The table below lists 12 films with (0001) faces with their work function and surface energy, all calculated with PBE in CP2K.

```
crystal         crystal structure    film  work function (eV)  surface energy (J/m²)
Zr(0001)                   P6/mmm   8.4 Å                 3.5                   2.00
NbMo2(0001)             CdI2 type   5.6 Å                 3.9                   3.11
WPb2(0001)                 P6_222   5.1 Å                 4.0                   0.33
Zn(0001)                      hcp  12.3 Å                 4.0                   0.32
Ga2InAu2(0001)           P6_3/mmc  19.7 Å                 4.1                   0.66
Al3Ni2(0001)                P-3m1   4.9 Å                 4.2                   1.63
TaGe2(0001)                P6_222  11.2 Å                 4.4                   1.73
Ti3Se4(0001)               P6_3/m   8.9 Å                 4.5                   0.76
Te(0001)                   P3_221  10.0 Å                 4.5                   0.35
ZnPd3(0001)              P6_3/mmc   6.8 Å                 5.0                   1.23
Ru(0001)                      hcp   6.4 Å                 5.0                   2.57
AlCo2Si2(0001)              P-3m1   4.6 Å                 5.2                   1.54
```

The largest work function in the table belongs to AlCo2Si2(0001) (5.2 eV). The smallest work function belongs to Zr(0001) (3.5 eV). If we compare the work function with the surface energy, no consistent pattern appears for these crystals.